Here I collect 9 films with (101) faces together with their work function, mean nearest-neighbour distance and density of states near the Fermi level. All values come from my own PBEsol calculations in VASP.

```
crystal         crystal structure                     film  work function (eV)  mean nearest-neighbour distance (Å)  DOS within 0.2 eV of the Fermi level (states/eV per atom)
Pt2Si(101)                 I4/mmm                    9.8 Å                 5.0                                2.394                                                       0.28
Hf2Ge(101)                 I4/mcm                    4.1 Å                 3.8                                2.760                                                       1.14
FeGe2(101)                 I4/mcm                    3.7 Å                 4.5                                2.391                                                       0.69
Zr2Ir(101)                 I4/mcm                   10.6 Å                 3.8                                2.675                                                       1.15
KFe2As2(101)               I4/mmm                    3.6 Å                 4.4                                2.509                                                       0.63
TiTa2Ru3(101)              P4/mmm                   11.6 Å                 4.2                                2.598                                                       0.80
SrCo2As2(101)              I4/mmm                    7.4 Å                 4.0                                2.423                                                       0.56
Co2Ni3Mo5(101)                  –  11 Å, Co at the surface                 5.1                                2.543                                                       1.04
TiAl(101)                  P4/mmm                   11.5 Å                 4.4                                2.750                                                       1.21
```

At one end of the range in mean nearest-neighbour distance stands Hf2Ge(101) with 2.760 Å, at the other FeGe2(101) with 2.391 Å. As a rough rule, the higher the density of states near the Fermi level, the larger the mean nearest-neighbour distance, with some exceptions. I would point to FeGe2(101) and SrCo2As2(101) as a case that goes against this. Although FeGe2(101) has the higher density of states near the Fermi level (0.69 states/eV per atom, compared with 0.56 states/eV per atom), its mean nearest-neighbour distance (2.391 Å) is smaller than that of SrCo2As2(101) (2.423 Å).